**Band gaps for a set of crystals of space group R3m**

The table below lists the band gaps of 13 crystals of space group R3m, as calculated with LDA in Elk. The geometries were taken from an earlier relaxation with PBE+D3(BJ). Unlike the other columns, the mean atomic mass was not calculated but derived from the formula.

```
crystal,mean atomic mass (u),band gap (eV)
Al2PN,24.7,0.00
ZnSiN2,30.4,0.80
Mg2PBr,39.9,0.24
Zn2PBr,60.4,0.00
GaInS2,62.2,0.70
MoSeS,69.0,0.61
SnSeS,76.6,0.00
Mo2TeSe2S,84.9,0.32
MoTeS,85.2,0.31
ScAsTe2Se,90.8,0.20
BiSbSe3,113.5,0.00
TaTeS,113.5,0.00
BiSbTeSe2,123.3,0.27
```

No clear relation between the band gap and the mean atomic mass is seen in this table. It cannot be concluded from these calculations that all of the crystals listed can be made, since some exist only on paper.